For this exercise we calculated the density, lattice parameter a and band gap of 18 crystals of space group P3m1 that contain arsenic with rSCAN, using GPAW 26.7.0, and collected the results in the table. No calculation is behind the mean atomic mass. The formula of each crystal determines it.

```
crystal     density (g/cm³)   a (Å)  mean atomic mass (u)  band gap (eV)
Al2GaAs2P             3.818  3.9681                    51          1.720
Ga3AsP2               4.496  3.9200                    58          1.627
YAlAs2                3.919  4.2510                    66          1.286
B3AsP2                3.809  3.2646                    28          1.265
GaAlAs2               4.468  4.0051                    62          1.189
AlGa5As6              4.985  4.0178                    69          1.063
AlInAs2               4.749  4.1482                    73          1.052
B3Sb2As               5.864  3.6049                    58          0.868
Al4Sb2AsP             3.744  4.1392                    57          0.762
In2AsP                5.173  4.2289                    84          0.517
Ga5InAs6              5.312  4.0648                    76          0.443
GaIn2AsP2             4.876  4.1155                    73          0.420
In2SbAs               5.595  4.4593                   107          0.000
GaIn2Sb2As            5.551  4.4310                   103          0.000
In4Sb2AsP             5.423  4.4263                   101          0.000
AlSbAs2               4.238  3.9730                    75          0.000
B3AsN2                4.524  2.8451                    23          0.000
AlGaSbAs              4.673  4.1800                    73          0.000
```

No crystal in the table exceeds In2SbAs in lattice parameter a (4.4593 Å), and none falls below B3AsN2 (2.8451 Å). Compare the lattice parameter a with the mean atomic mass: where one is larger, the other is usually higher too. A counterexample is found in YAlAs2 and Ga5InAs6: 4.2510 Å against 4.0648 Å in lattice parameter a, so YAlAs2 has the larger lattice parameter a, but 66 u against 76 u in mean atomic mass, so its mean atomic mass is lower. Split the table into the 3 crystals that contain boron and the rest. The mean lattice parameter a is 3.2382 Å in the first group and 4.1552 Å in the second.